Here I have collected density, elastic constant C44 and Debye temperature for 13 crystals of space group R3. All values were calculated with SevenNet-0, using SevenNet 0.13.0.

<table>
<tr><th>crystal</th><th>density (g/cm³)</th><th>C44 (GPa)</th><th>elastic Debye temperature (K)</th></tr>
<tr><td>NaNb2AgO6</td><td>5.4</td><td>23</td><td>341.62</td></tr>
<tr><td>FeSnBi2O6</td><td>8.2</td><td>30</td><td>260.60</td></tr>
<tr><td>GaHgSn2O6</td><td>7.9</td><td>32</td><td>330.04</td></tr>
<tr><td>GaAgSn2O6</td><td>6.9</td><td>33</td><td>377.28</td></tr>
<tr><td>Ti2MnCdO6</td><td>5.1</td><td>33</td><td>443.11</td></tr>
<tr><td>Fe2RuBiO6</td><td>7.1</td><td>40</td><td>336.63</td></tr>
<tr><td>Ti2ZnNiO6</td><td>5.0</td><td>41</td><td>496.13</td></tr>
<tr><td>AlFeBi2O6</td><td>8.3</td><td>47</td><td>361.38</td></tr>
<tr><td>Sc2FeRuO6</td><td>5.0</td><td>58</td><td>466.97</td></tr>
<tr><td>Mg2ZrTiO6</td><td>4.2</td><td>64</td><td>584.79</td></tr>
<tr><td>ZrHf3Mo2N6</td><td>11.1</td><td>73</td><td>436.77</td></tr>
<tr><td>MgZrCdGeO6</td><td>5.7</td><td>75</td><td>533.67</td></tr>
<tr><td>LuSc2AlO6</td><td>5.6</td><td>85</td><td>561.13</td></tr>
</table>

Crystals with a higher elastic constant C44 tend to have a higher Debye temperature as well, though not in every case. AlFeBi2O6 and Ti2MnCdO6 go against this tendency. AlFeBi2O6 has the higher elastic constant C44 (47 GPa against 33 GPa), yet its Debye temperature is lower (361.38 K against 443.11 K). The highest elastic constant C44 in the table belongs to LuSc2AlO6 (85 GPa), the lowest to NaNb2AgO6 (23 GPa).